Overview of elastic constant C13, volume per atom and elastic constant C44 for crystals that contain nickel

Below are 6 crystals that contain nickel with their elastic constant C13, volume per atom and elastic constant C44. All values were calculated with rev-vdW-DF2 in VASP 6.6.1.

| crystal | C13 (GPa) | volume per atom (Å³) | C44 (GPa) |
|---|---|---|---|
| NiH2O2 (P-3m1) | 29 | 7.605 | 35.9 |
| Ni2SeS (P4mm) | 22 | 16.969 | 10.6 |
| NiCl2 (R-3m) | 11 | 19.476 | 6.6 |
| NiBr2 (CdI2 type) | 11 | 23.183 | 6.5 |
| NiBr2 (R-3m) | 10 | 23.265 | 6.0 |
| NiO (P4/nmm) | 42 | 10.358 | 0.4 |

Broadly, the larger the volume per atom, the lower the elastic constant C13, though the rule is not strict. NiO has a larger volume per atom than NiH2O2 (10.358 Å³ against 7.605 Å³), but its elastic constant C13, 42 GPa, is higher than that of NiH2O2, 29 GPa. The elastic constant C13 is highest for NiO, at 42 GPa, and lowest for NiBr2 (R-3m), at 10 GPa.